## Calculated lattice parameter a and bulk modulus for crystals of the CsCl type

The values in the table were obtained from r2SCAN calculations in the unnamed plane-wave code and cover the lattice parameter a and bulk modulus of 6 crystals of the CsCl type.

| crystal | a (Å) | bulk modulus (GPa) |
|---|---|---|
| GaNi | 2.878 | 176 |
| AuZn | 3.149 | 135 |
| ScAu | 3.385 | 116 |
| GdRh | 3.446 | 109 |
| LuPd | 3.418 | 109 |
| RbAu | 4.097 | 16 |

Crystals with a larger lattice parameter a mostly had a lower bulk modulus. The highest bulk modulus in the table was found for GaNi (176 GPa), the lowest bulk modulus for RbAu (16 GPa).